This table holds the density and minimum direct gap of 14 crystals of three elements. The numbers come from PBEsol calculations run in VASP.

| crystal | structure | density (g/cm³) | minimum direct gap (eV) |
|---|---|---|---|
| Pb3Se2S | I4/mmm | 8.16 | 0.1 |
| Ta3CuO8 | Pmmn | 7.82 | 0.4 |
| TaVO4 | Cmc2_1 | 7.18 | 0.7 |
| Pb4Se3S | P-6m2 | 6.69 | 1.0 |
| TaSbO5 | Amm2 | 6.57 | 1.9 |
| Pb2TeS | R3m | 6.30 | 1.2 |
| AlGaO3 | Imma | 5.25 | 2.0 |
| Ga2In3P5 | I-4m2 | 4.58 | 0.9 |
| Sc5Al3N8 | R-3m | 4.29 | 1.5 |
| Rb2SnF6 | Fm-3m | 4.02 | 5.5 |
| Na3AsSe3 | P2_13 | 3.70 | 2.0 |
| Na2CdCl4 | Pbam | 3.08 | 3.7 |
| SrMg2P2 | P-3m1 | 2.89 | 2.2 |
| Li6SeC | R-3m | 2.38 | 0.9 |

Compare the density and minimum direct gap columns. Mostly, where the density is higher, the minimum direct gap is smaller. The trend is not strict. For AlGaO3 the density is 5.25 g/cm³, for Li6SeC it is 2.38 g/cm³. So AlGaO3 has the higher density. But the minimum direct gap of AlGaO3 (2.0 eV) is larger than that of Li6SeC (0.9 eV).

Likewise, TaSbO5 does not follow the trend when set against Ga2In3P5. Its density is higher (6.57 g/cm³ versus 4.58 g/cm³). But its minimum direct gap is larger (1.9 eV versus 0.9 eV). The minimum direct gap spans from 0.1 eV for Pb3Se2S to 5.5 eV for Rb2SnF6.